The values in this table were calculated, not taken from elsewhere: ionisation energy, electron affinity and band gap for 9 films that contain zinc, from r2SCAN runs in VASP. The crystal structures had been relaxed with PBE before these calculations.

```
crystal,crystal structure,film,ionisation energy (eV),electron affinity (eV),band gap (eV)
BaZnPF(100),P4/nmm,6.3 Å,3.847,2.80,1.045
CaZn2Sb2(10-11),P-3m1,10.4 Å,4.241,3.52,0.723
Mg4ZnS5(100),C2/m,5.3 Å,5.256,3.38,1.876
Zn2Hg3Te4Se(010),Cm,6.7 Å,5.363,4.08,1.283
MgZnO2(11-20),R3m,8.2 Å,5.784,3.42,2.366
ZnCd2SeS2(11-20),P3m1,8.3 Å,6.206,4.10,2.104
ZnCdSeS(11-20),P3m1,4.1 Å,6.373,3.45,2.922
MgZn4S5(11-20),–,"8 Å, S at the surface",6.451,3.28,3.171
ZnS(11-20),R3m,3.8 Å,6.503,3.01,3.497
```

Crystals with a larger band gap mostly had a higher ionisation energy as well. One exception was BaZnPF(100): its band gap was larger than that of CaZn2Sb2(10-11) (1.045 eV against 0.723 eV), yet its ionisation energy was lower (3.847 eV against 4.241 eV). In terms of band gap, ZnS(11-20) was at the top with 3.497 eV and CaZn2Sb2(10-11) at the bottom with 0.723 eV. Taking only the 5 crystals that contain sulfur, I got a mean band gap of 2.714 eV. The others gave a mean of 1.354 eV.